Nitrogen-doped crystals that contain carbon: distance to the site's neighbours and change in volume per atom

The following table gives distance to the site's neighbours and change in volume per atom for 8 nitrogen-doped crystals that contain carbon, as calculated by SevenNet at the SevenNet-l3i5 level.

```
crystal	crystal structure	defect	mean distance to neighbours (Å)	change in volume (%)
TaNbC2	P4/mmm	N-doped, cell of 32 atoms	2.29	-0.29
LaCO	C2/m	N-doped, cell of 24 atoms	1.19	-0.61
ZrSiC2	R3m	N-doped, +3.6% biaxial strain in the (0001) plane, cell of 28 atoms	1.83	-0.88
SiC	wurtzite	N-doped, −0.75% biaxial strain in the (0001) plane, cell of 36 atoms	1.90	-0.03
ZrC	P6_3/mmc	N-doped, cell of 32 atoms	2.30	-0.66
Al4CO4	Cmc2_1	N-doped, cell of 36 atoms	1.83	0.84
TaC	rock salt	N-doped, cell of 32 atoms	2.29	-0.24
Si5GeC6	P3m1	N-doped, cell of 48 atoms	1.96	-0.21
```

Change in volume per atom and distance to the site's neighbours show no clear relation in this table. The largest value of distance to the site's neighbours belongs to N-doped ZrC (2.30 Å), the smallest to N-doped LaCO (1.19 Å).